### Computed effective electron mass and minimum direct gap for crystals that contain germanium

For 11 crystals that contain germanium, the effective electron mass and minimum direct gap were calculated with GLLB-SC in GPAW and are given in the table. The crystal structures had been relaxed beforehand with a different method, r2SCAN. Unlike the other columns, the mean atomic mass is not calculated but taken from the formula.

| crystal | electron mass (mₑ) | minimum direct gap (eV) | mean atomic mass (u) |
|---|---|---|---|
| Si2Ge3Sn (Imm2) | 0.269 | 0.84 | 65.46 |
| Cs2GeF6 (Fm-3m) | 0.901 | 11.16 | 50.27 |
| In2Ge2O7 (Fd-3m) | 0.253 | 3.33 | 44.26 |
| Zr3Ge3N8 (R3) | 0.895 | 3.88 | 43.12 |
| Ge5SnN8 (R-3m) | 0.185 | 2.43 | 42.42 |
| ZnGeN2 (Pna2_1) | 0.195 | 3.06 | 41.51 |
| GeO2 (Fd-3m) | 0.375 | 5.58 | 34.88 |
| ZrSi3GeSnN8 (R3m) | 0.224 | 2.17 | 34.21 |
| Si2GeSnO8 (P3) | 0.742 | 6.72 | 31.29 |
| Si3Ge3N8 (P31c) | 0.376 | 5.61 | 29.59 |
| Si11GeN16 (P1) | 0.517 | 6.91 | 21.63 |

The values of effective electron mass span from 0.901 mₑ for Cs2GeF6 down to 0.185 mₑ for Ge5SnN8. Most crystals with a larger effective electron mass also show a larger minimum direct gap. Si2Ge3Sn and ZnGeN2 are one exception to this tendency: Si2Ge3Sn has the larger effective electron mass (0.269 mₑ against 0.195 mₑ), yet its minimum direct gap is smaller (0.84 eV against 3.06 eV). A similar effective electron mass does not imply a similar minimum direct gap: Cs2GeF6 and Zr3Ge3N8 have effective electron masses of 0.901 mₑ and 0.895 mₑ but minimum direct gaps of 11.16 eV and 3.88 eV.